# Calculated maximum gap near the Fermi level and maximum shift of a host atom for point defects in crystals that contain sodium

The table below lists the maximum gap near the Fermi level and maximum shift of a host atom of 12 point defects in crystals that contain sodium, all calculated with PBEsol in VASP.

```
crystal,crystal structure,defect,max. gap near the Fermi level (eV),max. shift of a host atom (Å)
Na2MgZnAs2,P-4m2,"H interstitial, −2% biaxial strain in the (001) plane, cell of 25 atoms",0.2,0.148
Na3Sb,Cmcm,"Sb interstitial, −1.2% biaxial strain in the (11-20) plane, cell of 33 atoms",0.3,2.677
NaMnO2,P-1,"Mn vacancy, cell of 31 atoms",0.5,0.560
NaBeSb,P6_3/mmc,"Sb-on-Be antisite, −1.6% biaxial strain in the (0001) plane, cell of 24 atoms",0.5,0.366
Na2PdC2,P-3m1,"Na interstitial, cell of 31 atoms",0.6,0.455
Na2Cd3S4,P-43m,"Na vacancy (site 2 of 2), cell of 35 atoms",1.3,0.120
NaLiY2Se4,C2/m,"Y interstitial, cell of 33 atoms",1.4,3.612
NaYS2,R-3m,"Na vacancy, cell of 27 atoms",2.2,0.043
NaYbS2,R-3m,"Yb vacancy, cell of 27 atoms",2.4,0.098
NaAl3H6Se2O14,R-3m,"H vacancy, cell of 25 atoms",2.7,0.206
NaHO,Pbcm,"H interstitial, cell of 25 atoms",3.1,1.384
KNaI2,R-3m,"K-on-Na antisite, cell of 28 atoms",3.7,0.161
```

If we sort the crystals by maximum shift of a host atom, the maximum gap near the Fermi level values come out in no recognisable order. If we sort by maximum gap near the Fermi level, the K-on-Na antisite in KNaI2 comes out on top with 3.7 eV and the H interstitial in Na2MgZnAs2 ends up last with 0.2 eV.